Listed below are 7 crystals of two elements with their volume per atom and density. The values were calculated in the unnamed code at the r2SCAN+D3(BJ)-ATM level.

```
crystal  structure  volume per atom (Å³)  density (g/cm³)
Al2O3       Pna2_1                   8.9             3.79
RuO2        rutile                  10.4             7.12
VAl3        I4/mmm                  14.3             3.83
Pt2Si       I4/mmm                  15.3            15.09
Sc2C      I4_1/amd                  17.2             3.28
Li13Sn5      P-3m1                  17.5             3.61
ZrAs     rock salt                  20.1             6.85
```

Sorting the crystals by density did not bring the volumes per atom into any clear order. Densities were obtained by dividing the mean atomic mass, in u, by the volume per atom, in Å³, and multiplying by 1.6605 to convert to g/cm³. Of the crystals in the table, ZrAs had the largest volume per atom, at 20.1 Å³, and Al2O3 the smallest, at 8.9 Å³. Al2O3 and VAl3 had nearly the same density, 3.79 g/cm³ and 3.83 g/cm³, but clearly different volumes per atom, 8.9 Å³ and 14.3 Å³.